**Crystals of space group Pmn2_1: shear modulus, volume per atom and bulk modulus**

The numbers below are calculated, not measured. They give shear modulus, volume per atom and bulk modulus for 8 crystals of space group Pmn2_1, from SevenNet-l3i5 runs in SevenNet.

| crystal | shear modulus (GPa) | volume per atom (Å³) | bulk modulus (GPa) |
|---|---|---|---|
| CoNiB2 | 86 | 7.94 | 291 |
| MnCo2WP2 | 66 | 11.77 | 227 |
| SrIr2PbO6 | 53 | 12.83 | 174 |
| CoPtSi2 | 44 | 13.51 | 166 |
| NiPdSiGe | 34 | 14.38 | 145 |
| NiPtSiGe | 39 | 14.65 | 149 |
| BaSrZr2O6 | 75 | 14.88 | 143 |
| NiCuAgSn | 26 | 15.62 | 109 |

For volume per atom, NiCuAgSn is at the top with 15.62 Å³. CoNiB2 is at the bottom with 7.94 Å³. There is a rough inverse trend. A higher bulk modulus mostly comes with a smaller volume per atom. The trend breaks for NiPtSiGe and NiPdSiGe. Their bulk moduli are 149 GPa and 145 GPa, their volumes per atom 14.65 Å³ and 14.38 Å³. So NiPtSiGe has the higher bulk modulus but a larger volume per atom. The 3 crystals that contain cobalt have a mean volume per atom of 11.07 Å³. The others average 14.47 Å³.